Calculated electron affinity, band gap and ionisation energy of films with (11-20) faces

We report the electron affinity, band gap and ionisation energy of 14 films with (11-20) faces, calculated at the PBE+D3(BJ) level with VASP 6.6.1. The geometries used here come from earlier relaxations with PBE.

```
crystal          crystal structure    film  electron affinity (eV)  band gap (eV)  ionisation energy (eV)
Cs2O(11-20)                   R-3m  12.8 Å                     1.5            0.6                    2.06
RbKH2(11-20)                  R-3m   6.2 Å                     1.1            2.1                    3.27
Ge2SnPb(11-20)                P3m1   8.9 Å                     4.2            0.2                    4.41
Si3C(11-20)                   P3m1   3.4 Å                     4.4            0.2                    4.59
MgZnO2(11-20)                 R-3m   7.6 Å                     3.9            0.8                    4.71
InBP2(11-20)                  P3m1   7.3 Å                     4.2            0.6                    4.84
AlGa2As3(11-20)               P3m1  10.2 Å                     4.2            0.8                    5.05
CaHCl(11-20)              P6_3/mmc   7.7 Å                     1.7            3.3                    5.05
AlBiO3(11-20)                  R3c   5.4 Å                     2.7            2.4                    5.09
Al2AsP(11-20)                 P3m1   9.9 Å                     3.9            1.7                    5.56
Al4AsP3(11-20)                 R3m   7.9 Å                     4.3            1.3                    5.63
CdZnS2(11-20)                  R3m   6.0 Å                     3.9            2.0                    5.96
Sr2ClF3(11-20)                 R3m   6.3 Å                     1.4            4.7                    6.13
Al2O3(11-20)                  R-3c   7.2 Å                     3.7            3.2                    6.92
```

As a general tendency, the band gap is smaller in crystals whose electron affinity is larger. An exception appears for CdZnS2(11-20) and Cs2O(11-20), where CdZnS2(11-20) has the larger electron affinity (3.9 eV against 1.5 eV) but a larger band gap (2.0 eV against 0.6 eV).